## Crystals of space group Amm2: minimum direct gap, mean nearest-neighbour distance, density and effective hole mass

I calculated the minimum direct gap, mean nearest-neighbour distance, density and effective hole mass of 6 crystals of space group Amm2 with rev-vdW-DF2, running CP2K, and set out the values in the table below.

```
crystal    minimum direct gap (eV)  mean nearest-neighbour distance (Å)  density (g/cm³)  hole mass (mₑ)
CeZr3O8                       2.11                                 2.13            6.340            1.96
VIn2PO8                       2.68                                 1.72            4.637            1.69
Zr3SnO8                       2.82                                 2.06            6.212            1.55
Li5PS4Cl2                     2.63                                 2.23            1.981            1.39
HgSbI2N                       1.47                                 2.40            5.781            0.91
Pb2SeS                        0.92                                 2.81            7.572            0.24
```

A larger mean nearest-neighbour distance goes, in most cases, with a smaller effective hole mass. Consider CeZr3O8 and VIn2PO8. The mean nearest-neighbour distance is 2.13 Å for CeZr3O8 and 1.72 Å for VIn2PO8, so CeZr3O8 has the larger mean nearest-neighbour distance. Its effective hole mass, however, is larger: 1.96 mₑ, as against 1.69 mₑ. The effective hole mass ranges from 0.24 mₑ for Pb2SeS to 1.96 mₑ for CeZr3O8.